This table holds 8 single layers. The electron affinity, ionisation energy and band gap shown for each were calculated with PBEsol in GPAW with local orbitals.

\begin{tabular}{lrrr}
\hline
crystal & electron affinity (eV) & ionisation energy (eV) & band gap (eV) \\
\hline
HfSn3Se6S2 & 5.80 & 5.971 & 0.173 \\
Hf2TeSe3 & 4.97 & 5.043 & 0.000 \\
Bi2Se3 & 4.30 & 5.442 & 1.144 \\
Sb2Se3 & 4.24 & 5.011 & 0.769 \\
As2Se3 & 4.22 & 4.978 & 0.760 \\
W3MoTe8 & 3.52 & 4.679 & 1.159 \\
ZnSiCl6 & 3.44 & 7.277 & 3.841 \\
WSe2 & 3.38 & 5.071 & 1.695 \\
\hline
\end{tabular}

No crystal in the table has an ionisation energy above that of ZnSiCl6 (7.277 eV) or below that of W3MoTe8 (4.679 eV). Sorting the table by band gap does not bring the ionisation energy values into any recognizable order.